**Table of density and minimum direct gap for crystals that contain titanium**

The table lists density and minimum direct gap for 10 crystals that contain titanium. All values were calculated at the HSE06 level with the unnamed code.

```
crystal,structure,density (g/cm³),minimum direct gap (eV)
PbTiO3,R3m,8.06,3.65
TiNiGe,half-Heusler,6.76,1.86
Ba3Ti2SnO9,P-3m1,6.54,4.19
HfTi3O8,Immm,5.74,3.79
BaTiO3,R-3,5.40,5.29
Mg2TiGeSe6,R3,4.76,0.60
MgTiO3,R-3,3.92,5.39
TiO2,I4_1/amd,3.91,4.03
CaTiO3,R-3,3.74,5.48
CaTiF6,Fm-3m,2.38,7.13
```

A higher density mostly goes with a smaller minimum direct gap here. Compare Ba3Ti2SnO9 (density 6.54 g/cm³, minimum direct gap 4.19 eV) with Mg2TiGeSe6 (density 4.76 g/cm³, minimum direct gap 0.60 eV). Here the crystal with the higher density has the larger minimum direct gap. The highest density in the table belongs to PbTiO3, at 8.06 g/cm³. The lowest belongs to CaTiF6, at 2.38 g/cm³.